For 11 crystals that contain nitrogen, we calculate the densities of states near the Fermi level with r2SCAN, running the calculations in VASP, and collect the results in the table below. We take the structures as relaxed with PBE and do not relax them again. The formula alone fixes the mean atomic mass, so this column is not a computed result.

| crystal | DOS within 0.2 eV of the Fermi level (states/eV per atom) | mean atomic mass (u) |
|---|---|---|
| Ni2BrN (P3m1) | 1.0 | 52.82 |
| VN (rock salt) | 0.8 | 32.47 |
| Fe2Co2N (P4/mmm) | 0.7 | 48.71 |
| Nb3VCN3 (Pmm2) | 0.5 | 47.96 |
| TaWMoN3 (P3m1) | 0.5 | 83.79 |
| TiMnN (I-4m2) | 0.5 | 38.94 |
| TiNb2CN2 (I4mm) | 0.4 | 45.62 |
| AlGa2Bi2N (I-4m2) | 0.4 | 99.73 |
| MgHg2N2 (P-3m1) | 0.4 | 90.70 |
| NbAlN (P4/nmm) | 0.3 | 44.63 |
| Ti4C3N (R-3m) | 0.2 | 30.19 |

The mean atomic mass and the density of states near the Fermi level show no clear relation in this table. Between Ti4C3N, at 0.2 states/eV per atom, and Ni2BrN, at 1.0 states/eV per atom, lie the densities of states near the Fermi level of all the other crystals.